The table collects the calculated outward shift of the neighbours, maximum shift of a host atom and defect formation energy of 11 point defects in crystals that contain tin, obtained with PET-OMat-S as implemented in UPET.

```
crystal     crystal structure                                                             defect  mean outward shift of neighbours (Å)  max. shift of a host atom (Å)  defect formation energy (eV)
Ge4SnC                   P3m1                        Ge vacancy (next to 4 Ge), cell of 23 atoms                                -0.602                          1.900                        -0.101
Si3Ge3SnC                Pmm2               Ge vacancy (next to 2 Si and 2 Sn), cell of 31 atoms                                -0.404                          1.484                         0.176
Sn4TeSe2S5                 Cm                          S vacancy (site 3 of 4), cell of 23 atoms                                 0.083                          0.539                         1.055
SiSnC2                 P6_3mc                                Si-on-Sn antisite, cell of 32 atoms                                -0.192                          0.222                        -2.162
Sn3N4                   Fd-3m                         Sn vacancy (6-fold site), cell of 27 atoms                                 0.192                          0.200                         7.230
Ni3Sn              Cu3Au type                                Sn-on-Ni antisite, cell of 32 atoms                                 0.062                          0.176                         1.267
Zr3Sn                   Pm-3n                                Sn-on-Zr antisite, cell of 32 atoms                                 0.016                          0.127                        -0.793
LuNi4Sn                 F-43m                                Lu-on-Ni antisite, cell of 24 atoms                                 0.065                          0.126                         1.164
Ti2SnB               P6_3/mmc                                        B vacancy, cell of 31 atoms                                 0.040                          0.048                         2.219
Si4Ge5Sn                   Cm                  Si-on-Ge antisite (site 3 of 5), cell of 30 atoms                                -0.043                          0.046                         0.010
InAg9AuSn                P4mm  Au-on-Ag antisite (next to 8 Ag, 2 Au and 2 Sn), cell of 24 atoms                                -0.001                          0.031                        -0.126
```

The largest outward shift of the neighbours in the table is found for the Sn vacancy in Sn3N4 (0.192 Å), and the smallest outward shift of the neighbours for the Ge vacancy in Ge4SnC (-0.602 Å). A broad positive relation between outward shift of the neighbours and defect formation energy is seen: the crystals with a larger outward shift of the neighbours mostly show a higher defect formation energy. The tendency does not hold for the Sn-on-Zr antisite in Zr3Sn and the Ge vacancy in Si3Ge3SnC. With an outward shift of the neighbours of 0.016 Å, the Sn-on-Zr antisite in Zr3Sn exceeds the Ge vacancy in Si3Ge3SnC (-0.404 Å), but its defect formation energy, -0.793 eV, is lower than that of the Ge vacancy in Si3Ge3SnC, 0.176 eV. The tendency is also broken by the S vacancy in Sn4TeSe2S5 and the B vacancy in Ti2SnB. The outward shift of the neighbours of the S vacancy in Sn4TeSe2S5 (0.083 Å) is larger than that of the B vacancy in Ti2SnB (0.040 Å), but the defect formation energy of the S vacancy in Sn4TeSe2S5 (1.055 eV) is lower than the 2.219 eV reported for the B vacancy in Ti2SnB. All defects considered are neutral. Their energies are given for atoms exchanged with the pure elements.